# Films with (0001) faces: surface energy and mean nearest-neighbour distance

The following table covers 8 films with (0001) faces. The surface energy and mean nearest-neighbour distance given there were calculated in UPET with PET-MAD-S 1.6.

```
crystal         crystal structure    film  surface energy (J/m²)  mean nearest-neighbour distance (Å)
Sn3N4(0001)                P6_3/m   8.7 Å                    1.7                               2.0072
Li3Bi(0001)              P6_3/mmc   8.5 Å                    0.4                               2.7291
In(0001)                     R-3m   9.8 Å                    0.3                               3.2654
CaMg2Sb2(0001)              P-3m1   7.6 Å                    0.6                               2.8653
LuAl3(0001)              P6_3/mmc   4.6 Å                    1.3                               2.8582
Fe(0001)                      hcp   7.7 Å                    3.2                               2.3074
Ag(0001)                      hcp   7.2 Å                    0.9                               2.8998
In2O3(0001)                  R-3c  14.6 Å                    1.4                               2.0920
```

The surface energy ranges from 0.3 J/m² for In(0001) to 3.2 J/m² for Fe(0001). Crystals with a larger mean nearest-neighbour distance tend, on the whole, to have a lower surface energy. An exception can be seen in Ag(0001), whose mean nearest-neighbour distance (2.8998 Å) is larger than that of Li3Bi(0001) (2.7291 Å), while its surface energy (0.9 J/m²) is higher than that of Li3Bi(0001) (0.4 J/m²).